The table lists the density and bulk modulus of 12 crystals of space group Pmm2, calculated with SevenNet-l3i5 in SevenNet.

```
crystal      density (g/cm³)  bulk modulus (GPa)
Sc2Zn4CoPb4             8.87                58.8
SrCaZr2O6               4.54               116.9
SrHfTiPbO6              7.52               121.5
BaSn2PbO6               7.75               124.7
Cu3Pt3SnSb             13.23               129.3
GaCu6Ge                 8.58               129.8
TaWMo2As4              10.60               130.6
Ti2TaMoSi4              6.64               139.9
HfTiW2Si4               9.32               140.5
AlCu6Si                 7.41               140.9
TiVN2                   5.70               283.4
WMoN2                  12.30               340.4
```

No crystal in the table exceeds the density of Cu3Pt3SnSb, 13.23 g/cm³, and none falls below that of SrCaZr2O6, 4.54 g/cm³. Compared crystal by crystal, bulk modulus and density follow no recognizable pattern.